For 10 crystals of three elements we computed the minimum optical phonon frequency, volume per atom and band gap with PBEsol in VASP, and the results are collected in the table. The mean atomic mass is not a calculated property here. It is taken straight from the composition given by the formula.

```
crystal           min. optical phonon at Γ (cm⁻¹)  mean atomic mass (u)  volume per atom (Å³)  band gap (eV)
NbSiC2 (P6_3mc)                                84                 36.25                  12.2           0.00
CsAuTe (Pmma)                                  36                152.49                  38.5           1.06
PtSO (P4/nmm)                                -359                 81.05                  12.4           0.00
TiNbCo6 (P-6m2)                               139                 61.80                  11.3           0.00
LiPO3 (R-3c)                                  128                 17.18                  10.6           3.67
Ti2WSi2 (P4/mbm)                               92                 67.15                  14.4           0.00
YInN2 (P-3m1)                                  62                 57.94                  13.4           0.74
CdHgO2 (R3m)                                   21                 86.25                  17.0           0.00
CaZnTe2 (R-3m)                                 66                 90.16                  27.0           0.31
NaVO2 (R-3m)                                  189                 26.48                  10.2           0.00
```

The highest minimum optical phonon frequency belongs to NaVO2 (189 cm⁻¹), the lowest minimum optical phonon frequency to PtSO (-359 cm⁻¹). There is a tendency in the table: a higher minimum optical phonon frequency mostly comes with a smaller volume per atom. Compare CaZnTe2 with PtSO. Although CaZnTe2 has a higher minimum optical phonon frequency (66 cm⁻¹ versus -359 cm⁻¹), its volume per atom is larger (27.0 Å³ versus 12.4 Å³). Band gaps calculated with PBEsol are usually smaller than measured ones. In the phonon table, a negative frequency stands for an imaginary one. Where one appears, the structure is not stable in this form.